## Mean nearest-neighbour distance and Poisson's ratio of crystals of space group R-3m

Below are the mean nearest-neighbour distance and Poisson's ratio of 10 crystals of space group R-3m. The calculations used PBEsol as implemented in GPAW.

| crystal | mean nearest-neighbour distance (Å) | Poisson's ratio |
|---|---|---|
| K4HgAs2 | 2.9725 | 0.2903 |
| MgSnN2 | 2.2229 | 0.2050 |
| MgGeN2 | 2.0801 | 0.1900 |
| YInN2 | 2.3692 | 0.2855 |
| Ta2WB6 | 1.9585 | 0.2551 |
| MgPbN2 | 2.3007 | 0.2259 |
| BaSiF6 | 1.8483 | 0.2910 |
| SrCaO2 | 2.4558 | 0.2337 |
| CsBiS2 | 2.9906 | 0.2673 |
| YAlN2 | 2.2010 | 0.2761 |

- No clear trend links the mean nearest-neighbour distance to the Poisson's ratio across these crystals.
- The Poisson's ratio increases at every step of the series MgGeN2 0.1900, MgSnN2 0.2050, MgPbN2 0.2259, where only one element changes down a group.
- Of all entries, BaSiF6 has the highest Poisson's ratio (0.2910) and MgGeN2 the lowest Poisson's ratio (0.1900).
- The mean nearest-neighbour distance hardly separates MgSnN2 (2.2229 Å) from YAlN2 (2.2010 Å). Their Poisson's ratios, 0.2050 and 0.2761, are clearly apart.